The mean nearest-neighbour distance and minimum direct gap of 6 crystals that contain yttrium were computed with PBEsol in GPAW. The table collects the results.

```
crystal	structure	mean nearest-neighbour distance (Å)	minimum direct gap (eV)
KYSn2O6	I-42m	2.1449	1.8
Ba4Y2ScInSe10	Cm	2.8093	1.5
RbYSO	Pmm2	2.4302	1.4
KYHf2S6	Amm2	2.5735	1.2
YSc3AlN5	Cm	2.1656	1.1
RbYCdN2	P222	2.4676	0.4
```

The mean nearest-neighbour distance and the minimum direct gap show no clear relation in this table. Ba4Y2ScInSe10 has the largest mean nearest-neighbour distance, at 2.8093 Å, and KYSn2O6 the smallest, at 2.1449 Å. KYSn2O6 and YSc3AlN5 have nearly the same mean nearest-neighbour distance, 2.1449 Å and 2.1656 Å. Their minimum direct gaps differ clearly, 1.8 eV against 1.1 eV.